For 6 films that contain ruthenium, the ionisation energy and electron affinity were calculated with PBE using CP2K 2026.2, and the results are collected in the table. The crystal structures had been relaxed beforehand with PBEsol.

| crystal | crystal structure | film | ionisation energy (eV) | electron affinity (eV) |
|---|---|---|---|---|
| RuWO4(100) | P-42_1m | 9.5 Å | 5.6 | 5.57 |
| PdRuSi2(001) | P2_1 | 4.7 Å | 4.9 | 4.76 |
| CoNiCuRu(100) | I-4m2 | 3.6 Å | 4.8 | 4.74 |
| GaRu2P(100) | P2_1 | 4.7 Å | 4.7 | 4.61 |
| RuTe2(010) | Pnnm | 6.4 Å | 4.7 | 4.57 |
| PdRuGe2(100) | P2_1 | 4.8 Å | 4.7 | 4.56 |

Across the table, the electron affinity was generally larger for crystals whose ionisation energy was higher.